The following table holds calculated surface energy, mean nearest-neighbour distance and work function for 10 films that contain nickel. Quantum ESPRESSO 7.5 was used with PBEsol for all of them.

```
crystal	crystal structure	film	surface energy (J/m²)	mean nearest-neighbour distance (Å)	work function (eV)
NiS(11-20)	R3m	4.7 Å	0.885	2.19	5.16
Ni2B(101)	I4/mcm	4.8 Å	2.634	2.03	5.07
CoNiSi4(11-20)	R-3m	7.5 Å	1.768	2.30	5.04
NiAs2(010)	Pnnm	11.5 Å	1.185	2.31	4.88
Ni3Ge2(11-20)	P-6m2	5.8 Å	1.496	2.36	4.82
Fe2CoNi(100)	I-4m2	5.2 Å	2.779	2.42	4.66
Ni2SiGe(010)	Pmc2_1	5.6 Å	2.205	2.26	4.52
CoNiSiGe(010)	Pmc2_1	17.4 Å	2.405	2.26	4.43
HfNiGe2(100)	Pmn2_1	5.8 Å	1.452	2.51	4.39
In2NiAgPd(11-20)	P3m1	4.4 Å	1.096	2.62	4.38
```

NiS(11-20) has the largest work function, with 5.16 eV. In2NiAgPd(11-20) has the smallest, with 4.38 eV. Crystals with a larger work function mostly have a smaller mean nearest-neighbour distance. Compare Ni3Ge2(11-20) with CoNiSiGe(010). Ni3Ge2(11-20) has a work function of 4.82 eV, CoNiSiGe(010) one of 4.43 eV. Still, Ni3Ge2(11-20) has a larger mean nearest-neighbour distance, with 2.36 Å against 2.26 Å. Take the 4 crystals that contain germanium. Their work functions average 4.54 eV. The remaining crystals average 4.87 eV.